Volume per atom, formation energy and density of crystals that contain germanium, as calculated

Let's start with the table. It holds the volume per atom, formation energy and density of 6 crystals that contain germanium, all computed with SevenNet-l3i5+D3(BJ) in SevenNet 0.13.0.

| crystal | structure | volume per atom (Å³) | formation energy (eV/atom) | density (g/cm³) |
|---|---|---|---|---|
| ZrSi2GeO8 | Imm2 | 9.64 | -2.4761 | 5.0 |
| Si11GeN16 | P1 | 10.62 | -1.1556 | 3.4 |
| Mg4SiGe3N8 | P1 | 11.51 | -0.8797 | 4.1 |
| Co4Si3Ge | R3 | 10.91 | -0.6403 | 7.5 |
| ZnGeN2 | Pna2_1 | 11.49 | -0.3293 | 6.0 |
| ZnGeP2 | I-42d | 19.74 | -0.1915 | 4.2 |

Roughly speaking, the crystals that have the larger volume per atom are also the ones with the higher formation energy, though there are exceptions. Mg4SiGe3N8 and Co4Si3Ge go against the trend. Mg4SiGe3N8 has the larger volume per atom of the two (11.51 Å³ versus 10.91 Å³), but its formation energy of -0.8797 eV/atom is lower than the -0.6403 eV/atom we get for Co4Si3Ge. The formation energy spans from -2.4761 eV/atom for ZrSi2GeO8 up to -0.1915 eV/atom for ZnGeP2.